The Fermi velocity and density of states near the Fermi level of 7 crystals that contain silver in this table come from HSE06 calculations in the unnamed code. The crystal structures were relaxed beforehand with PBEsol.

| crystal | mean Fermi velocity (×10⁵ m/s) | DOS within 0.2 eV of the Fermi level (states/eV per atom) |
|---|---|---|
| Ag3Au (Pmm2) | 12.9 | 0.215 |
| AlCu2Ag (P4mm) | 12.3 | 0.218 |
| Cu2Ag (Immm) | 12.7 | 0.221 |
| Cu2AgPt (P4mm) | 10.7 | 0.251 |
| AgO (P4_2/mmc) | 4.8 | 0.294 |
| Ag2AuSn (P3m1) | 10.6 | 0.295 |
| NiCu2Ag (P4mm) | 7.7 | 0.322 |

NiCu2Ag has the highest density of states near the Fermi level in the table, 0.322 states/eV per atom, and Ag3Au the lowest, 0.215 states/eV per atom. The density of states near the Fermi level and the Fermi velocity tend to move in opposite directions: a higher density of states near the Fermi level mostly comes with a lower Fermi velocity.

The trend fails for Cu2Ag against AlCu2Ag. Density of states near the Fermi level: 0.221 states/eV per atom and 0.218 states/eV per atom. Fermi velocity: 12.7 ×10⁵ m/s and 12.3 ×10⁵ m/s. So Cu2Ag has the higher density of states near the Fermi level, yet its Fermi velocity is higher. A similar density of states near the Fermi level need not mean a similar Fermi velocity. AgO has 0.294 states/eV per atom and 4.8 ×10⁵ m/s, Ag2AuSn has 0.295 states/eV per atom and 10.6 ×10⁵ m/s.